The following table holds the minimum direct gap, electron affinity and ionisation energy of 10 films with (110) faces. All values come from calculations with HSE06@PBE in GPAW 26.7.0. Before these calculations, we relax the crystal structures with PBE.

| crystal | crystal structure | film | minimum direct gap (eV) | electron affinity (eV) | ionisation energy (eV) |
|---|---|---|---|---|---|
| SiGe(110) | zinc blende | 11.9 Å, H-capped | 1.604 | 3.23 | 4.830 |
| HfSiO4(110) | F-43m | 8.7 Å | 2.469 | 4.71 | 7.170 |
| SiGeO4(110) | C222_1 | 10.1 Å | 5.787 | 4.07 | 9.746 |
| Ba3ZnP2S(110) | P4/mmm | 6.6 Å | 1.498 | 2.31 | 3.803 |
| MgHfN2(110) | I-42d | 5.1 Å | 2.260 | 2.37 | 4.612 |
| SiC(110) | zinc blende | 10.9 Å, H-capped | 2.843 | 2.90 | 5.668 |
| ZnS(110) | zinc blende | 3.9 Å | 3.942 | 3.06 | 6.998 |
| SnC(110) | zinc blende | 3.6 Å, H-capped | 4.149 | 1.76 | 5.523 |
| BP(110) | zinc blende | 9.6 Å | 2.387 | 4.70 | 6.020 |
| CsRbGeF6(110) | F-43m | 6.4 Å | 8.244 | 1.64 | 9.884 |

CsRbGeF6(110) gives the largest minimum direct gap, 8.244 eV. At the other end, Ba3ZnP2S(110) gives 1.498 eV. The table shows a tendency for the ionisation energy to increase with the minimum direct gap. A case that does not fit is the comparison of SnC(110) (minimum direct gap 4.149 eV, ionisation energy 5.523 eV) with HfSiO4(110) (minimum direct gap 2.469 eV, ionisation energy 7.170 eV), where the larger minimum direct gap is accompanied by a lower ionisation energy.